Density, formation energy and mean nearest-neighbour distance, calculated with MACE-MPA-0 in MACE, for 17 crystals of space group P4/mmm. Values are below. Not computed: mean atomic mass. It is fixed by the formula.

```
crystal,density (g/cm³),mean atomic mass (u),formation energy (eV/atom),mean nearest-neighbour distance (Å)
KMg4As2P,2.673,39.64,-0.618,2.77
Na2SeO,3.646,35.24,-0.893,2.56
Co2PdRuSi8,5.375,45.84,-0.372,2.34
BaSrZr2O6,5.538,50.34,-3.366,2.28
Sr3Zr2HfO9,5.827,51.19,-3.407,2.25
Na2TaBiO6,6.468,53.19,-1.957,2.18
ZrGeN2,6.495,47.97,-0.460,2.27
Zr3SnPb2O9,7.103,63.38,-2.498,2.27
Ba3Hf2SnO9,7.718,68.78,-3.130,2.27
TiAl2Ru3,8.051,67.51,-0.728,2.62
SrHf3O6,8.568,71.91,-2.899,2.22
TiAg3,8.693,92.87,0.034,2.91
ZrHfPb2O6,8.851,78.01,-2.621,2.25
Hf2SnPbO6,9.045,77.89,-2.650,2.24
Hf3NbO8,9.672,63.03,-3.368,2.18
Fe6Pd5Pt,10.469,88.52,-0.082,2.69
TaW2Mo,16.351,161.15,-0.078,2.77
```

Sorting by formation energy roughly sorts by mean nearest-neighbour distance too. A higher formation energy mostly goes with a larger mean nearest-neighbour distance. Na2TaBiO6 and BaSrZr2O6 go against this. Formation energy: −1.957 eV/atom for Na2TaBiO6, −3.366 eV/atom for BaSrZr2O6. Mean nearest-neighbour distance: 2.18 Å for Na2TaBiO6, 2.28 Å for BaSrZr2O6. So Na2TaBiO6 has the higher formation energy but the smaller mean nearest-neighbour distance. Another exception: ZrGeN2 against Na2SeO. The formation energy of ZrGeN2 is higher, −0.460 eV/atom against −0.893 eV/atom. Its mean nearest-neighbour distance is still smaller, 2.27 Å against 2.56 Å.